# A comparison of densities of states near the Fermi level among crystals of three elements

The table below lists the densities of states near the Fermi level of 6 crystals of three elements, calculated with r2SCAN+SOC in the unnamed code. All calculations start from structures previously relaxed with r2SCAN. The mean atomic mass column needs no calculation, since it is fixed by the formula of each crystal.

| crystal | structure | mean atomic mass (u) | DOS within 0.2 eV of the Fermi level (states/eV per atom) |
|---|---|---|---|
| Pt2WMo | Pmm2 | 167.5 | 0.626 |
| MgPd2Pt5 | I4/mmm | 151.6 | 0.965 |
| MgNbPt2 | P4/mmm | 126.8 | 0.378 |
| Sc4GaPt3 | R-3m | 104.3 | 0.532 |
| TiWGe | C2/m | 101.4 | 0.342 |
| Ti4NbN5 | R-3m | 35.4 | 0.430 |

At the two ends of the density of states near the Fermi level range stand MgPd2Pt5, at the top with 0.965 states/eV per atom, and TiWGe, at the bottom with 0.342 states/eV per atom. On the whole, the higher the mean atomic mass, the higher the density of states near the Fermi level. The trend has exceptions. Pt2WMo has a higher mean atomic mass than MgPd2Pt5 (167.5 u against 151.6 u), yet its density of states near the Fermi level, 0.626 states/eV per atom, is lower than that of MgPd2Pt5, 0.965 states/eV per atom.